**Calculated change in volume per atom, distance to the site's neighbours and maximum gap near the Fermi level of point defects in crystals that contain arsenic**

The following table reports calculated change in volume per atom, distance to the site's neighbours and maximum gap near the Fermi level for 18 point defects in crystals that contain arsenic, obtained with r2SCAN in VASP.

| crystal | crystal structure | defect | change in volume (%) | mean distance to neighbours (Å) | max. gap near the Fermi level (eV) |
|---|---|---|---|---|---|
| Al8SbAs7 | C2 | 14.3% Sn | 3.52 | 2.6417 | 1.03 |
| In7As4P3 | R3 | Se-doped, cell of 28 atoms | 2.28 | 2.7502 | 0.32 |
| AlGa4AsP4 | R3m | Si-doped, cell of 30 atoms | -0.71 | 2.2802 | 1.35 |
| B6AsP5 | Cm | 10% Si | 0.64 | 2.0165 | 1.14 |
| Al7GaAs8 | P-4m2 | Si-doped, cell of 32 atoms | -0.44 | 2.4056 | 1.67 |
| B3AsP2 | Imm2 | S-doped, cell of 30 atoms | -1.13 | 2.0147 | 1.35 |
| AlBAs2 | Cm | Hg-doped, cell of 32 atoms | 3.62 | 2.5869 | 0.45 |
| MgGa2SnAs4 | I-42m | Cd-doped, cell of 40 atoms | 0.97 | 2.6354 | 0.78 |
| Al3Ga4As7 | R3m | P-doped, cell of 42 atoms | -0.57 | 2.3865 | 1.35 |
| Al3GaAs2P2 | Pm | Si-doped, cell of 32 atoms | -0.58 | 2.3423 | 1.40 |
| Al4As3P | Amm2 | Ge-doped, cell of 32 atoms | 1.06 | 2.4685 | 1.39 |
| Al3As2P | I-4m2 | N-doped, cell of 30 atoms | -4.33 | 2.0003 | 1.72 |
| Al2Ga3As5 | R3m | Ge-doped, cell of 30 atoms | 1.07 | 2.5082 | 0.73 |
| Al5Sb2As2P | Cm | Te-doped, cell of 30 atoms | -0.32 | 2.7222 | 1.19 |
| Al3SbAsP | P3m1 | Sn-doped, cell of 24 atoms | 2.91 | 2.5978 | 0.68 |
| Al2AsP | Pm | 16.7% S | -0.51 | 2.4530 | 1.51 |
| Al3Ga4SbAs6 | I-4m2 | 16.7% C | -8.35 | 2.1338 | 0.77 |
| Al7Sb6As | R3m | 3.57% Zn | -0.21 | 2.6241 | 0.73 |

In general, the distance to the site's neighbours increases with the change in volume per atom, so that a larger change in volume per atom mostly goes along with a larger distance to the site's neighbours. This trend is not without exceptions. Hg-doped AlBAs2 has a larger change in volume per atom than Te-doped Al5Sb2As2P (3.62 % against -0.32 %), yet its distance to the site's neighbours is smaller (2.5869 Å against 2.7222 Å). Values of the change in volume per atom span the interval between -8.35 %, found for Al3Ga4SbAs6 with 16.7% C, and 3.62 %, found for Hg-doped AlBAs2.